**Computed shear modulus, effective hole mass, volume per atom and elastic constant C13 of crystals of four elements**

The following table covers 13 crystals of four elements. It shows their calculated shear modulus, effective hole mass, volume per atom and elastic constant C13, obtained with PBEsol in GPAW. Not every crystal in this list is known to be makeable. Calculations like these do not settle that question, and some of the crystals exist only on paper.

| crystal | shear modulus (GPa) | hole mass (mₑ) | volume per atom (Å³) | C13 (GPa) |
|---|---|---|---|---|
| ScAl2InO6 (P-3m1) | 96.71 | 1.57 | 10.7 | 144.8 |
| CaTaNO2 (P4/mmm) | 121.47 | 0.27 | 12.7 | 92.8 |
| Sr2TiPbO6 (P4/mmm) | 82.51 | 1.23 | 13.4 | 80.9 |
| BaCdC2O6 (R-3m) | 23.02 | 1.95 | 13.5 | 48.9 |
| B4Sb2AsP (I-42m) | 108.28 | 0.24 | 15.0 | 69.8 |
| Al4SeC2S (I-4) | 63.12 | 0.43 | 15.9 | 87.2 |
| CuAgBi2O4 (P-6m2) | 18.14 | 1.55 | 17.6 | 93.8 |
| SrGaGeH (P3m1) | 41.81 | 0.19 | 18.8 | 23.0 |
| Mg2AlCuSe4 (I-42m) | 19.43 | 0.60 | 23.7 | 50.1 |
| AlIn4SbP4 (I-4) | 31.94 | 0.15 | 25.7 | 51.1 |
| Mg2InAgSe4 (I-42m) | 14.19 | 0.33 | 26.7 | 44.6 |
| AlCd2AuTe4 (I-42m) | 16.85 | 0.13 | 31.6 | 42.0 |
| AlCd2AgTe4 (I-42m) | 15.92 | 0.22 | 31.8 | 39.5 |

Of all the crystals here, CaTaNO2 has the highest shear modulus, with 121.47 GPa. The lowest shear modulus is found for Mg2InAgSe4, with 14.19 GPa. On the whole, a larger volume per atom goes with a lower shear modulus in this table. A few crystals may not follow this. AlIn4SbP4 and CuAgBi2O4 go against this tendency. AlIn4SbP4 has the larger volume per atom of the two (25.7 Å³ and 17.6 Å³), but its shear modulus of 31.94 GPa is higher than that of CuAgBi2O4, which is 18.14 GPa. Averaged over the 3 crystals that contain silver, the shear modulus is 16.08 GPa. Averaged over all other crystals, it is 60.51 GPa.